# Outward shift of the neighbours, defect formation energy and maximum shift of a host atom of point defects in crystals that contain molybdenum

Listed here are 13 point defects in crystals that contain molybdenum together with their outward shift of the neighbours, defect formation energy and maximum shift of a host atom, each value having been calculated at the PET-OMAD-S level in UPET.

\begin{tabular}{lrrrrr}
\hline
crystal & crystal structure & defect & mean outward shift of neighbours (Å) & defect formation energy (eV) & max. shift of a host atom (Å) \\
\hline
WMo7N8 & Cm & Mo vacancy (site 3 of 5), cell of 31 atoms & -0.005 & 1.327 & 0.1 \\
TaNbAl12Mo2 & Pmmm & Al vacancy (site 3 of 6), cell of 31 atoms & -0.049 & 1.539 & 0.1 \\
Ta2Mo2AsP3 & Cm & Ta vacancy (site 1 of 2), cell of 23 atoms & -0.101 & 2.314 & 0.1 \\
WMoN2 & Pmm2 & Mo vacancy (site 1 of 2), cell of 31 atoms & 0.053 & -0.846 & 0.1 \\
NbMoC2 & Pmm2 & C vacancy (next to 4 Mo and 2 Nb), cell of 31 atoms & 0.038 & 1.370 & 0.0 \\
AlGaMo6 & Pm-3 & Al vacancy, cell of 31 atoms & -0.033 & 3.995 & 0.0 \\
W7Mo & C2/m & Mo vacancy, cell of 31 atoms & -0.029 & 3.441 & 0.0 \\
MoSiGe & I4mm & Mo-on-Ge antisite, cell of 27 atoms & -0.004 & 2.018 & 0.0 \\
TiMoC & P3m1 & Mo-on-Ti antisite, cell of 27 atoms & 0.024 & 1.021 & 0.0 \\
TaMoN2 & P-6m2 & Mo-on-Ta antisite, cell of 36 atoms & -0.002 & 1.424 & 0.0 \\
TaNb4Mo5 & P4/mmm & Nb-on-Ta antisite, cell of 40 atoms & -0.005 & 0.135 & 0.0 \\
ZrHfWMo3 & R3m & W-on-Mo antisite, cell of 24 atoms & 0.003 & -0.005 & 0.0 \\
W2MoC3 & P-6m2 & Mo-on-W antisite, cell of 24 atoms & 0.005 & 0.004 & 0.0 \\
\hline
\end{tabular}

A higher defect formation energy is usually accompanied by a smaller outward shift of the neighbours in this table. An exception is the C vacancy in NbMoC2 compared with the Nb-on-Ta antisite in TaNb4Mo5. Its defect formation energy is higher: 1.370 eV versus 0.135 eV. Its outward shift of the neighbours is larger: 0.038 Å versus -0.005 Å.

Similarly, whereas the Al vacancy in AlGaMo6 has a higher defect formation energy than the Ta vacancy in Ta2Mo2AsP3 (3.995 eV and 2.314 eV respectively), the outward shift of the neighbours of the Al vacancy in AlGaMo6 is larger than that of the Ta vacancy in Ta2Mo2AsP3, with values of -0.033 Å and -0.101 Å. A mean outward shift of the neighbours of -0.039 Å is found for the 4 entries that contain tantalum, against 0.006 Å for the rest of the table.

All defects considered are neutral, with energies given for atoms exchanged with the pure elements.